## Overview of crystals of space group P1 that contain selenium with calculated formation energy and band gap

We calculate the formation energy and band gap of 10 crystals of space group P1 that contain selenium with PBEsol, using SIESTA, and collect the values in the table below. The formula alone fixes the mean atomic mass, so this column is not a calculated result.

```
crystal	mean atomic mass (u)	formation energy (eV/atom)	band gap (eV)
Li2AlGaTeSe3	59	-0.9025	2.155
ZnCu2SiSe3S	61	-0.3735	0.985
Li2AlGaTe2Se2	65	-0.8022	2.049
Li4Al2Ga2Te5Se3	69	-0.7598	1.956
ZrZnCu2Se3S	69	-0.6059	0.924
ZnCu2SnSe3S	73	-0.3326	0.000
In2CdSeS3	74	-0.6577	1.243
In2CdSe3S	87	-0.5814	0.941
Pt3Te2Se2S2	118	-0.3320	0.000
CdPb3Te2SeS	138	-0.4711	0.535
```

Where the band gap is larger, the formation energy is mostly lower. The tendency does not hold between ZnCu2SiSe3S and ZrZnCu2Se3S: the band gap is 0.985 eV for ZnCu2SiSe3S and 0.924 eV for ZrZnCu2Se3S, but the formation energy is −0.3735 eV/atom for ZnCu2SiSe3S and −0.6059 eV/atom for ZrZnCu2Se3S, so ZnCu2SiSe3S has the higher formation energy. Averaged over the 7 crystals that contain sulfur, the band gap is 0.661 eV, compared with 2.053 eV for the rest.